Calculated degrees of spin polarisation near the Fermi level across crystals that contain cobalt

For 6 crystals that contain cobalt, the degrees of spin polarisation near the Fermi level listed here were calculated with PBEsol, using PySCF 2.15.1. The structures used here had been relaxed beforehand with PBE. As for the mean atomic mass, it follows from the formula and involves no calculation.

| crystal | structure | degree of spin polarisation (%) | mean atomic mass (u) |
|---|---|---|---|
| CoRh | CsCl type | 79.54 | 80.9 |
| Al2CoPt | Heusler | 19.05 | 77.0 |
| Al2CoNi | Heusler | 20.29 | 42.9 |
| FeCoB2 | Amm2 | 34.61 | 34.1 |
| CoRh | P4/mmm | 29.62 | 80.9 |
| CoRh | WC type | 23.10 | 80.9 |

The degree of spin polarisation near the Fermi level ranges from 19.05 % for Al2CoPt to 79.54 % for CoRh (CsCl type). Within this set, knowing the mean atomic mass gives no clear indication of the degree of spin polarisation near the Fermi level. Among the 3 crystals that contain rhodium, the mean degree of spin polarisation near the Fermi level is 44.09 %, compared with 24.65 % for the remaining ones.